# Minimum optical phonon frequency, Fermi velocity, volume per atom and density of crystals of space group R-3m

The table lists minimum optical phonon frequency, Fermi velocity, volume per atom and density for 8 crystals of space group R-3m. All values were calculated at the HSE06 level with the unnamed code.

| crystal | min. optical phonon at Γ (cm⁻¹) | mean Fermi velocity (×10⁵ m/s) | volume per atom (Å³) | density (g/cm³) |
|---|---|---|---|---|
| V2GaC | 129.95 | 4.5 | 11.729 | 6.499 |
| ScVN2 | 213.05 | 4.5 | 9.593 | 5.362 |
| TiVC2 | 228.93 | 5.4 | 9.262 | 5.505 |
| Ti2GaC | 132.29 | 5.9 | 13.490 | 5.461 |
| ScTiN2 | 231.33 | 7.2 | 10.160 | 4.937 |
| LaHfN2 | 104.05 | 8.5 | 14.228 | 10.078 |
| ScZrN2 | 206.14 | 9.2 | 11.569 | 5.892 |
| YHfN2 | 142.42 | 10.3 | 12.796 | 9.584 |

The largest value of minimum optical phonon frequency belongs to ScTiN2 (231.33 cm⁻¹), the smallest to LaHfN2 (104.05 cm⁻¹). A larger volume per atom mostly goes with a lower minimum optical phonon frequency. One exception: volume per atom is 13.490 Å³ for Ti2GaC and 11.729 Å³ for V2GaC, while minimum optical phonon frequency is 132.29 cm⁻¹ for Ti2GaC and 129.95 cm⁻¹ for V2GaC, so the minimum optical phonon frequency of Ti2GaC is higher despite its larger volume per atom. Crystals that contain scandium (3 entries) have a mean minimum optical phonon frequency of 216.84 cm⁻¹, the others one of 147.53 cm⁻¹. Volume per atom is almost equal for V2GaC (11.729 Å³) and ScZrN2 (11.569 Å³), whereas minimum optical phonon frequency is 129.95 cm⁻¹ and 206.14 cm⁻¹ respectively.